## Table of band gap and effective electron mass for crystals of four elements

Calculations with SCAN in VASP supply the band gap and effective electron mass of the 9 crystals of four elements shown below. The crystal structures had previously been relaxed with rev-vdW-DF2, and these calculations were made on the relaxed structures. The column of mean atomic mass is derived from the chemical formulae rather than from the calculations.

```
crystal            mean atomic mass (u)  band gap (eV)  electron mass (mₑ)
Ge2BiSbTe5 (P3m1)                   124            0.3               0.102
WMoTe3Se (Imm2)                     124            0.7               0.626
WMoTe3S (Imm2)                      116            0.4               0.608
ScGe2SbTe5 (P3m1)                   106            0.4               0.289
BiSbSe2S (Cm)                       104            0.5               0.202
SnPbNF (Amm2)                        90            0.7               0.255
WMo3Se4S4 (Pm)                       76            0.9               0.678
WMo2Se2S4 (P3m1)                     74            0.6               0.622
Mo4Te2SeS5 (Cm)                      73            0.7               0.638
```

Of the crystals in the table, WMo3Se4S4 has the largest effective electron mass, at 0.678 mₑ, and Ge2BiSbTe5 the smallest, at 0.102 mₑ. The effective electron mass generally increases with the band gap. Where the band gap is larger, the effective electron mass is for the most part larger too. An exception is found in SnPbNF and WMoTe3S. The band gap of SnPbNF is larger (0.7 eV against 0.4 eV), but its effective electron mass, at 0.255 mₑ, is smaller than that of WMoTe3S, at 0.608 mₑ. Averaged over the 5 crystals that contain molybdenum, the effective electron mass amounts to 0.634 mₑ. For the others, the average is 0.212 mₑ.